We calculated the minimum direct gap and mean nearest-neighbour distance for 12 crystals of space group R32 that contain oxygen using PBEsol in VASP, and the results are gathered in the table.

\begin{tabular}{lrr}
\hline
crystal & minimum direct gap (eV) & mean nearest-neighbour distance (Å) \\
\hline
Na2NbNO6 & 2.13 & 1.6742 \\
NaP2HO6 & 1.96 & 1.7173 \\
GaFeO3 & 0.77 & 1.9164 \\
CrFeO3 & 0.30 & 1.9231 \\
CaZrGa2O6 & 3.47 & 1.9915 \\
SrTiIn2O6 & 2.03 & 2.0025 \\
NaLiNb2O6 & 2.41 & 2.0171 \\
LiNb2AgO6 & 1.34 & 2.0217 \\
InFeO3 & 0.85 & 2.0247 \\
Lu2YScO6 & 3.49 & 2.0763 \\
BaLa2HfO6 & 2.28 & 2.1707 \\
CsLiNb2O6 & 1.49 & 2.1710 \\
\hline
\end{tabular}

The largest minimum direct gap in the table belongs to Lu2YScO6, at 3.49 eV. At the other end, CrFeO3 has the smallest minimum direct gap, at 0.30 eV. In this table the mean nearest-neighbour distance and the minimum direct gap show no clear relation to each other. The 3 crystals that contain iron have a mean minimum direct gap of 0.64 eV. The others average 2.29 eV. Although the mean nearest-neighbour distance of NaLiNb2O6 (2.0171 Å) nearly matches that of InFeO3 (2.0247 Å), the minimum direct gap of NaLiNb2O6 is 2.41 eV, well away from the 0.85 eV of InFeO3.